# Band gap and minimum optical phonon frequency of crystals of four elements

Calculated band gap and minimum optical phonon frequency are tabulated for 6 crystals of four elements. Calculations were done with PW91 in GPAW. The mean atomic mass column is fixed by composition and is not a result of the calculations.

```json
[
  {"crystal": "CdPbTeSe (Pmm2)", "band gap (eV)": 0.467, "mean atomic mass (u)": 131.5, "min. optical phonon at Γ (cm⁻¹)": 29},
  {"crystal": "GaInAsP (P3m1)", "band gap (eV)": 0.000, "mean atomic mass (u)": 72.6, "min. optical phonon at Γ (cm⁻¹)": 54},
  {"crystal": "AlGaSbP (Pmm2)", "band gap (eV)": 0.265, "mean atomic mass (u)": 62.4, "min. optical phonon at Γ (cm⁻¹)": 78},
  {"crystal": "Sr2P2CCl2 (C2/m)", "band gap (eV)": 1.619, "mean atomic mass (u)": 45.7, "min. optical phonon at Γ (cm⁻¹)": 46},
  {"crystal": "Al2GaInP4 (P3m1)", "band gap (eV)": 1.057, "mean atomic mass (u)": 45.3, "min. optical phonon at Γ (cm⁻¹)": 56},
  {"crystal": "AlBPN (P3m1)", "band gap (eV)": 1.335, "mean atomic mass (u)": 20.7, "min. optical phonon at Γ (cm⁻¹)": 186}
]
```

The minimum optical phonon frequency ranges from 29 cm⁻¹ for CdPbTeSe to 186 cm⁻¹ for AlBPN. Where the minimum optical phonon frequency is higher, the mean atomic mass is usually lower. The trend is not followed by GaInAsP and Sr2P2CCl2. The minimum optical phonon frequency of GaInAsP is higher (54 cm⁻¹, against 46 cm⁻¹ for Sr2P2CCl2), while the mean atomic mass of GaInAsP, at 72.6 u, is higher than the 45.7 u of Sr2P2CCl2. A mean minimum optical phonon frequency of 107 cm⁻¹ is found for the 3 crystals that contain aluminium, against 43 cm⁻¹ for the rest.